This table contains 7 films with (110) faces. Their minimum direct gap, ionisation energy and electron affinity were computed in VASP with PBE+D3(BJ). Before the values were calculated, the structures were relaxed with PBE.

```
crystal	crystal structure	film	minimum direct gap (eV)	ionisation energy (eV)	electron affinity (eV)
CaO(110)	rock salt	10.2 Å	2.210	3.648	1.44
MgO(110)	rock salt	22.5 Å	2.115	4.658	2.54
CdTe(110)	zinc blende	4.7 Å	1.948	5.402	3.45
InAs(110)	zinc blende	8.7 Å	0.789	4.900	4.11
CdSe(110)	zinc blende	6.6 Å	1.453	5.657	4.20
GaAs(110)	zinc blende	6.1 Å	0.976	5.005	4.65
SnSeS(110)	Imma	13.5 Å	0.480	5.830	5.35
```

The electron affinity ranges from 1.44 eV for CaO(110) to 5.35 eV for SnSeS(110). Crystals with a larger minimum direct gap tend to have a smaller electron affinity. An exception is found in CdSe(110) and InAs(110): the minimum direct gap of CdSe(110) is larger (1.453 eV against 0.789 eV), yet its electron affinity is larger (4.20 eV against 4.11 eV).